# Results for crystals of space group R-3m that contain boron: volume per atom, net spin moment per atom and formation energy

Runs with PBE+U in VASP give the volume per atom, net spin moment per atom and formation energy of 10 crystals of space group R-3m that contain boron shown below. The mean atomic mass is not a calculated result. It follows from the formula.

\begin{tabular}{lrrrr}
\hline
crystal & mean atomic mass (u) & volume per atom (Å³) & net moment per atom (μB) & formation energy (eV/atom) \\
\hline
Gd6Ti2B5 & 84.10 & 21.95 & 3.6 & 0.14 \\
Gd5Fe2B6 & 74.06 & 15.51 & 2.7 & -0.43 \\
Eu4Fe3B6 & 64.63 & 14.66 & 1.7 & -0.08 \\
Rb2VB2O6 & 30.86 & 13.38 & 0.1 & -2.55 \\
Gd2Fe15Pt2B3 & 71.58 & 12.79 & 0.7 & -0.14 \\
Gd2Fe17B3 & 58.92 & 12.54 & 0.9 & -0.07 \\
Eu2MgB2O6 & 40.53 & 11.70 & 1.3 & -3.15 \\
EuMn6Fe6B6 & 46.40 & 10.79 & 0.7 & -0.19 \\
EuFe6Co6B6 & 47.66 & 10.29 & 0.4 & -0.23 \\
GdCo12B6 & 48.91 & 9.93 & 0.0 & -0.35 \\
\hline
\end{tabular}

Sorting by net spin moment per atom roughly sorts by volume per atom too: the larger the net spin moment per atom, the larger the volume per atom, on the whole. Exceptions exist, among them Eu2MgB2O6 and Rb2VB2O6. The net spin moment per atom of Eu2MgB2O6 is larger (1.3 μB versus 0.1 μB), while its volume per atom is smaller (11.70 Å³ versus 13.38 Å³). The net spin moment per atom ranges from 0.0 μB for GdCo12B6 to 3.6 μB for Gd6Ti2B5.